**Values of band gaps across crystals of space group P3m1**

For this entry we calculated the band gaps of 7 crystals of space group P3m1, using PBEsol as implemented in Elk 10.4.9. The mean atomic mass is not a calculated result. It follows directly from the formula.

| crystal | mean atomic mass (u) | band gap (eV) |
|---|---|---|
| Na3LiS4 | 26 | 1.140 |
| LiGaS2 | 35 | 0.663 |
| Al2AsP | 40 | 1.611 |
| LaAlO3 | 43 | 2.341 |
| Cd3SeS2 | 80 | 0.633 |
| TiTa | 114 | 0.000 |
| HgZnTe2 | 130 | 0.000 |

If you sort by band gap, you will see the mean atomic mass fall as the band gap rises for most of the crystals, though not for every one. Take LaAlO3 (band gap 2.341 eV, mean atomic mass 43 u) and Na3LiS4 (band gap 1.140 eV, mean atomic mass 26 u). The first has the larger band gap, but its mean atomic mass is higher, which goes against the trend.